This table holds the mean nearest-neighbour distance and minimum direct gap that I calculated for 10 single layers. The calculations were done with PW91 in Quantum ESPRESSO 7.5.

| crystal | mean nearest-neighbour distance (Å) | minimum direct gap (eV) |
|---|---|---|
| InBCO | 1.8896 | 0.73 |
| BiSbTe2S | 2.9529 | 1.20 |
| PbBi2Te4 | 3.1574 | 1.26 |
| InTe | 2.8504 | 1.36 |
| InSe | 2.6769 | 1.46 |
| MoSeS | 2.4592 | 1.56 |
| WSeS | 2.4668 | 1.68 |
| InS | 2.5526 | 1.71 |
| AlBCO | 1.7144 | 2.03 |
| CdI2 | 3.0314 | 2.62 |

Of all the crystals, CdI2 has the largest minimum direct gap, at 2.62 eV, and InBCO has the smallest, at 0.73 eV. I see no clear relation between the mean nearest-neighbour distance and the minimum direct gap in this table.